**Electronic permittivity, formation energy and volume per atom of crystals of space group Amm2 that contain sulfur**

The entries in the table are the electronic permittivity, formation energy and volume per atom of 8 crystals of space group Amm2 that contain sulfur, computed with PBEsol in VASP 6.6.1. The mean atomic mass is simply obtained from the formula, whereas the other values come from the calculations.

| crystal | electronic relative permittivity | mean atomic mass (u) | formation energy (eV/atom) | volume per atom (Å³) |
|---|---|---|---|---|
| Na4CrSO8 | 2.6 | 22 | -1.9431 | 13.1 |
| Mg3ZnS3O | 5.4 | 31 | -1.5063 | 16.3 |
| Mg2Zn2SeS3 | 5.3 | 44 | -1.0473 | 21.7 |
| Mg2ZnCdSeS3 | 5.3 | 50 | -0.9927 | 23.0 |
| Mg2Cd2SeS3 | 5.3 | 56 | -0.9777 | 24.5 |
| Y3BiS2O4 | 6.7 | 60 | -2.6423 | 16.5 |
| Ag5PS4Cl2 | 6.9 | 64 | -0.2935 | 20.5 |
| Y3BiSeSO4 | 7.1 | 65 | -2.6352 | 17.0 |

The mean atomic mass and the electronic permittivity go roughly hand in hand: a higher mean atomic mass usually comes with a higher electronic permittivity. Mg2ZnCdSeS3 and Mg3ZnS3O show that the rule can fail. The mean atomic mass is higher for Mg2ZnCdSeS3 (50 u) than for Mg3ZnS3O (31 u), whereas the electronic permittivity is lower for Mg2ZnCdSeS3 (5.3) than for Mg3ZnS3O (5.4). The highest electronic permittivity in the table belongs to Y3BiSeSO4 (7.1), the lowest to Na4CrSO8 (2.6).